We calculated the density, formation energy and volume per atom of 13 crystals of space group R3m that contain phosphorus with PET-OMAD-S. The runs were done in UPET 0.3.1. The table below collects the results.

```
crystal     density (g/cm³)  formation energy (eV/atom)  volume per atom (Å³)
InBSbP                  5.4                       0.109                  21.4
In5Sb2P3                5.2                      -0.103                  28.8
GaBSbP                  5.1                      -0.053                  18.9
B2SbP                   5.0                       0.101                  14.6
CdSnP2                  4.8                      -0.023                  25.3
Ga2In2AsP3              4.8                      -0.245                  23.4
B5Sb2P3                 4.6                       0.018                  14.0
In3BP4                  4.6                       0.054                  21.8
Ga4In3P7                4.5                      -0.285                  22.4
Cd2PCl                  4.4                      -0.333                  27.3
AlBSbP                  4.1                      -0.089                  19.2
Al3Ga2AsP4              3.3                      -0.468                  20.8
Al4InP5                 2.9                      -0.479                  21.4
```

A higher formation energy usually goes with a higher density in this set. In3BP4 and In5Sb2P3 form an exception. In3BP4 leads in formation energy, with 0.054 eV/atom against -0.103 eV/atom. Its density is lower nonetheless, with 4.6 g/cm³ against 5.2 g/cm³. Along the series AlBSbP -0.089 eV/atom, GaBSbP -0.053 eV/atom, InBSbP 0.109 eV/atom, one element moves down its group. The formation energy rises at each step.